Here we compare 12 films with (10-10) faces. For each one the table gives the surface energy and mean nearest-neighbour distance. The values come from SevenNet-l3i5 calculations in SevenNet 0.13.0.

```json
[
  {"crystal": "TlMo3Te3(10-10)", "crystal structure": "P6_3/m", "film": "8.4 Å", "surface energy (J/m²)": 0.1, "mean nearest-neighbour distance (Å)": 2.851},
  {"crystal": "InSb(10-10)", "crystal structure": "wurtzite", "film": "12.2 Å", "surface energy (J/m²)": 0.3, "mean nearest-neighbour distance (Å)": 2.850},
  {"crystal": "Mg5Ge(10-10)", "crystal structure": "R32", "film": "4.7 Å", "surface energy (J/m²)": 0.5, "mean nearest-neighbour distance (Å)": 2.926},
  {"crystal": "TiS(10-10)", "crystal structure": "NiAs type", "film": "11.3 Å", "surface energy (J/m²)": 0.8, "mean nearest-neighbour distance (Å)": 2.418},
  {"crystal": "CrMo3N4(10-10)", "crystal structure": "P-3m1", "film": "4.9 Å", "surface energy (J/m²)": 1.1, "mean nearest-neighbour distance (Å)": 2.018},
  {"crystal": "WN(10-10)", "crystal structure": "wurtzite", "film": "5.1 Å", "surface energy (J/m²)": 1.2, "mean nearest-neighbour distance (Å)": 1.946},
  {"crystal": "Zr2InC(10-10)", "crystal structure": "P6_3/mmc", "film": "8.7 Å", "surface energy (J/m²)": 1.5, "mean nearest-neighbour distance (Å)": 2.471},
  {"crystal": "CoNiSi4(10-10)", "crystal structure": "R-3m", "film": "4.4 Å", "surface energy (J/m²)": 1.6, "mean nearest-neighbour distance (Å)": 2.244},
  {"crystal": "PtRh(10-10)", "crystal structure": "R-3m", "film": "3.9 Å", "surface energy (J/m²)": 1.7, "mean nearest-neighbour distance (Å)": 2.633},
  {"crystal": "Si5SnC6(10-10)", "crystal structure": "P31m", "film": "4.8 Å", "surface energy (J/m²)": 2.4, "mean nearest-neighbour distance (Å)": 1.836},
  {"crystal": "HfTi2CN2(10-10)", "crystal structure": "P-3m1", "film": "5.4 Å", "surface energy (J/m²)": 2.6, "mean nearest-neighbour distance (Å)": 1.980},
  {"crystal": "Cr2C(10-10)", "crystal structure": "P-3m1", "film": "12.1 Å", "surface energy (J/m²)": 2.9, "mean nearest-neighbour distance (Å)": 1.949}
]
```

The table shows a trend. The mean nearest-neighbour distance is usually smaller in crystals whose surface energy is higher. An exception is PtRh(10-10) against CrMo3N4(10-10): PtRh(10-10) has the higher surface energy of the two (1.7 J/m² against 1.1 J/m²), yet its mean nearest-neighbour distance of 2.633 Å is larger than that of CrMo3N4(10-10) (2.018 Å). We see the same break with CoNiSi4(10-10) and WN(10-10). For CoNiSi4(10-10), the surface energy is 1.6 J/m² and the mean nearest-neighbour distance is 2.244 Å. For WN(10-10), the surface energy is 1.2 J/m² and the mean nearest-neighbour distance is 1.946 Å. So CoNiSi4(10-10) has the higher surface energy, yet its mean nearest-neighbour distance is larger. The mean surface energy is 2.4 J/m² for the 4 crystals that contain carbon and 0.9 J/m² for all others. The surface energy of Cr2C(10-10) is 2.9 J/m². This is the highest value here. The lowest value belongs to TlMo3Te3(10-10), at 0.1 J/m².